Values of density and volume per atom across crystals of space group Cmmm that contain oxygen

Below are calculated density and volume per atom for 10 crystals of space group Cmmm that contain oxygen. The method throughout is SevenNet-0, and the code is SevenNet 0.13.0. The mean atomic mass is not a calculated result. It follows directly from the formula.

| crystal | density (g/cm³) | mean atomic mass (u) | volume per atom (Å³) |
|---|---|---|---|
| HfNb2Pb3O9 | 8.9 | 75.33 | 14.05 |
| TaNbO4 | 7.7 | 56.31 | 12.14 |
| SnTeO4 | 6.3 | 51.72 | 13.65 |
| Zr3HfO8 | 7.1 | 48.35 | 11.25 |
| BaSrO4 | 5.0 | 48.16 | 16.05 |
| VSnO4 | 5.7 | 38.94 | 11.44 |
| ZrGe3O8 | 5.7 | 36.43 | 10.66 |
| NbFeO4 | 5.1 | 35.46 | 11.60 |
| TiNbV2O8 | 4.7 | 30.89 | 11.02 |
| NbAlO4 | 4.8 | 30.65 | 10.69 |

There is a rough trend in the table: a higher mean atomic mass mostly comes with a larger volume per atom. Take TaNbO4 (mean atomic mass 56.31 u, volume per atom 12.14 Å³) and BaSrO4 (mean atomic mass 48.16 u, volume per atom 16.05 Å³). The first has the higher mean atomic mass, but its volume per atom is smaller, which goes against the trend.

Although Zr3HfO8 and BaSrO4 are close in mean atomic mass (48.35 u and 48.16 u), they are well apart in volume per atom (11.25 Å³ and 16.05 Å³). The volume per atom ranges from 10.66 Å³ for ZrGe3O8 up to 16.05 Å³ for BaSrO4.